The maximum atomic spin moments in the following table are calculated values. They were obtained with LDA in CP2K for 12 crystals that contain iron. The crystal structures were relaxed beforehand with rev-vdW-DF2, a different method from the one used for these calculations. The column with the mean atomic mass was not calculated in the simulations but taken from the formula of each crystal.

| crystal | structure | mean atomic mass (u) | max. spin moment of an atom (μB) |
|---|---|---|---|
| AlFeBi2O6 | Pmm2 | 59.68 | 4.057 |
| BiFeO3 | P4mm | 62.56 | 3.865 |
| FeClO | P2/c | 35.76 | 3.778 |
| MnFeBr6 | R3 | 73.78 | 3.761 |
| FeBr2 | CdI2 type | 71.88 | 3.569 |
| FeTe | P4/nmm | 91.72 | 2.354 |
| Fe2PCl | P4mm | 44.53 | 2.344 |
| FeNiSeS | Pmm2 | 56.39 | 2.261 |
| FeTe | Cmme | 91.72 | 2.248 |
| FeSe | Cmme | 67.41 | 1.904 |
| FeS | P-62c | 43.95 | 0.867 |
| CrFeI3Br3 | R3 | 91.03 | 0.000 |

- Of all crystals in the table, AlFeBi2O6 has the largest maximum atomic spin moment (4.057 μB), and CrFeI3Br3 has the smallest maximum atomic spin moment (0.000 μB).
- The maximum atomic spin moment does not follow the mean atomic mass in any clear way here.
- On average, the maximum atomic spin moment is 3.900 μB for the 3 crystals that contain oxygen. For the remaining crystals it is 2.145 μB.
- FeTe (P4/nmm) and CrFeI3Br3 have nearly the same mean atomic mass (91.72 u and 91.03 u), but their maximum atomic spin moment differs clearly: 2.354 μB against 0.000 μB.